We computed the ionisation energy and electron affinity of 6 sheets that contain sulfur with PBE+D2 in Quantum ESPRESSO. The values are listed below. All structures were taken from an earlier relaxation with PBE+D3(BJ).

| crystal | form | ionisation energy (eV) | electron affinity (eV) |
|---|---|---|---|
| SnS2 | 2 layers | 6.714 | 5.266 |
| GaInS2 | 2 layers | 6.232 | 4.689 |
| In2SeS | 2 layers | 5.973 | 4.808 |
| MoS2 | single layer | 5.918 | 4.135 |
| GeS2 | 4 layers | 5.631 | 4.504 |
| As2S3 | 2 layers | 5.521 | 3.585 |

Looking down the table, one sees that the ionisation energy mostly follows the electron affinity: crystals with a larger electron affinity usually have a higher ionisation energy. In2SeS is an exception to this trend: its electron affinity is larger than that of GaInS2 (4.808 eV against 4.689 eV), yet its ionisation energy is lower (5.973 eV against 6.232 eV). The ionisation energy is highest for SnS2 (6.714 eV) and lowest for As2S3 (5.521 eV).